**Densities of states near the Fermi level of crystals of two elements**

The table gives densities of states near the Fermi level for 7 crystals of two elements, calculated with r2SCAN in VASP 6.6.1. Before these calculations, all structures had been relaxed with PBEsol. Mean atomic masses come from the formulas, not from the calculations.

```
crystal              DOS within 0.2 eV of the Fermi level (states/eV per atom)  mean atomic mass (u)
VO2 (I4_1/amd)                                                           0.548                  27.6
TiNb (I4_1/amd)                                                          1.554                  70.4
ScPt2 (cubic Laves)                                                      0.762                 145.0
WN (NiAs type)                                                           0.381                  98.9
AlCu7 (I4/mmm)                                                           0.261                  59.0
NaZn2 (cubic Laves)                                                      0.305                  51.2
ZnAg3 (Cu3Au type)                                                       0.253                  97.2
```

At the ends of the density of states near the Fermi level range stand ZnAg3, with 0.253 states/eV per atom, and TiNb, with 1.554 states/eV per atom. Knowing the density of states near the Fermi level of a crystal here says little about its mean atomic mass.